# Formation energy and elastic constant C12 computed for crystals of two elements

For 9 crystals of two elements, formation energy and elastic constant C12 were calculated with SevenNet-l3i5 using SevenNet 0.13.0 and are tabulated below.

```
crystal   structure  formation energy (eV/atom)  C12 (GPa)
Pd3Ru    Cu3Au type                       0.218        169
CoCu7         P-6m2                       0.048        170
Ru4W           I4/m                       0.020        234
Sc3Tl    Cu3Au type                      −0.220         64
ScAg      CsCl type                      −0.286         62
SnTe      rock salt                      −0.293          5
CaSn3    Cu3Au type                      −0.373         39
ZrNi3    Cu3Au type                      −0.445        161
ZnTe       wurtzite                      −0.476         36
```

Of all entries, Ru4W has the highest elastic constant C12 and SnTe the lowest elastic constant C12, at 234 GPa and 5 GPa. Crystals with a higher formation energy mostly have a higher elastic constant C12. Compared with Ru4W, Pd3Ru has the higher formation energy (0.218 eV/atom against 0.020 eV/atom), yet its elastic constant C12 of 169 GPa is lower than the 234 GPa of Ru4W.